**Crystals of space group I-4 that contain selenium, with calculated mean nearest-neighbour distance, band gap and lattice parameter c**

This table lists the mean nearest-neighbour distance, band gap and lattice parameter c of 11 crystals of space group I-4 that contain selenium. All values were calculated with LDA in Quantum ESPRESSO.

| crystal | mean nearest-neighbour distance (Å) | band gap (eV) | c (Å) |
|---|---|---|---|
| AlCu2BSe4 | 2.18 | 1.477 | 10.3712 |
| AlInHgSe4 | 2.45 | 0.808 | 10.8123 |
| AlPSe4 | 2.25 | 0.896 | 9.1556 |
| ZnGa2Se4 | 2.40 | 1.429 | 10.7419 |
| ZnAl2Se4 | 2.39 | 2.186 | 10.7345 |
| In2HgSe4 | 2.59 | 0.366 | 11.4030 |
| HgAl2Se4 | 2.42 | 1.421 | 10.6965 |
| ZnAlGaSe4 | 2.40 | 1.855 | 10.7739 |
| In2CdSe4 | 2.58 | 0.712 | 11.4002 |
| Sc2CdSe4 | 2.54 | 1.858 | 11.5337 |
| Ga2CdSe4 | 2.43 | 1.298 | 10.6858 |

In2HgSe4 has the largest mean nearest-neighbour distance in the table, at 2.59 Å. The smallest mean nearest-neighbour distance belongs to AlCu2BSe4, at 2.18 Å. Across the table, a larger mean nearest-neighbour distance tends to go with a larger lattice parameter c. Ga2CdSe4 and ZnGa2Se4 are an example where the tendency fails: the mean nearest-neighbour distance of Ga2CdSe4 is larger (2.43 Å against 2.40 Å), and still its lattice parameter c, 10.6858 Å, is smaller than the 10.7419 Å found for ZnGa2Se4.

Keep in mind that LDA usually gives band gaps below the measured ones. Whether all of these crystals can be made is not something these calculations show. A few of them exist only on paper.